Calculated values of longitudinal speed of sound and lattice parameter a for 10 crystals of the Cu3Au type that contain palladium are collected in the table. All calculations used PET-OMat-S and were run in UPET 0.3.1.

```
crystal,longitudinal speed of sound (km/s),a (Å)
PdRh3,5.5,3.86
Au3Pd,3.2,4.10
LaPd3,4.1,4.23
YPd3,4.4,4.13
ScPd3,4.7,4.01
NiPd3,4.6,3.85
Pd3Ir,4.5,3.91
PdPt3,3.9,3.96
PdRu3,6.2,3.83
Ni3Pd,5.5,3.63
```

Crystals with a higher longitudinal speed of sound tend to have a smaller lattice parameter a. The trend does not hold for LaPd3 relative to Au3Pd. The longitudinal speed of sound is higher for LaPd3 (4.1 km/s) than for Au3Pd (3.2 km/s), while the lattice parameter a is larger for LaPd3 (4.23 Å) than for Au3Pd (4.10 Å). No crystal in the table exceeds PdRu3 in longitudinal speed of sound, at 6.2 km/s, and none falls below Au3Pd, at 3.2 km/s.